### Band gaps for a set of crystals that contain germanium

We report the band gaps of 9 crystals that contain germanium. The values were obtained from HSE03 calculations in VASP 6.6.1. The calculations used structures that had previously been relaxed with r2SCAN. The mean atomic mass in the table is not a result of the calculations. It follows directly from the chemical formula.

```
crystal	structure	band gap (eV)	mean atomic mass (u)
HfGeO4	P321	5.43	52.5
Sc2GeSnO7	Cm	5.06	35.7
GeC	zinc blende	2.20	42.3
Si2GeC	I-42d	0.99	35.2
TiGe	zinc blende	0.54	60.2
Ge3Te2Se	C2/m	0.42	92.0
MoSiGe	P3_212	0.37	65.6
In2Ge2Te4S	Cm	0.20	101.9
Ge2Sb2Te5	Cm	0.00	114.1
```

The band gap is largest for HfGeO4 and smallest for Ge2Sb2Te5. On the whole, the mean atomic mass and the band gap move in opposite directions, with a higher mean atomic mass mostly matching a smaller band gap. HfGeO4 and Si2GeC run against this tendency. HfGeO4 has the higher mean atomic mass of the two (52.5 u against 35.2 u), yet its band gap is larger (5.43 eV against 0.99 eV).